Listed here are 13 films with (110) faces together with their ionisation energy and minimum direct gap, each value having been calculated at the TPSS level in VASP 6.6.1. The atomic positions and cell shapes had been optimized beforehand with PBE.

| crystal | crystal structure | film | ionisation energy (eV) | minimum direct gap (eV) |
|---|---|---|---|---|
| TiO2(110) | rutile | 13.1 Å | 7.41 | 2.16 |
| V2Cd2O7(110) | C2/m | 5.5 Å | 7.26 | 2.68 |
| SiS2(110) | I-42d | 7.6 Å | 6.85 | 2.53 |
| AlP(110) | zinc blende | 15.6 Å | 5.79 | 1.74 |
| ZnSiP2(110) | I-42d | 17.2 Å | 5.57 | 1.21 |
| HgSe(110) | zinc blende | 6.6 Å | 5.37 | 0.77 |
| SiC(110) | zinc blende | 13.9 Å, H-capped | 5.10 | 1.73 |
| InAs(110) | zinc blende | 13.1 Å | 4.87 | 0.59 |
| Pb2TeS(110) | P4/mmm | 6.3 Å | 4.51 | 1.09 |
| GaSb(110) | zinc blende | 13.2 Å | 4.48 | 0.63 |
| Li3Sb(110) | Fm-3m | 13.9 Å | 3.90 | 1.22 |
| RbAu(110) | CsCl type | 17.8 Å | 3.40 | 0.76 |
| NbN(110) | I4_1md | 6.2 Å | 2.80 | 0.32 |

As a rule, those crystals whose minimum direct gap is larger also have an ionisation energy that is higher. An exception is Li3Sb(110) compared with HgSe(110). Its minimum direct gap is larger: 1.22 eV versus 0.77 eV. Its ionisation energy is lower: 3.90 eV versus 5.37 eV. Similarly, whereas SiC(110) has a larger minimum direct gap than ZnSiP2(110) (1.73 eV and 1.21 eV respectively), the ionisation energy of SiC(110) is lower than that of ZnSiP2(110), with values of 5.10 eV and 5.57 eV. Of all the entries, TiO2(110) shows the highest ionisation energy (7.41 eV) and NbN(110) the lowest (2.80 eV).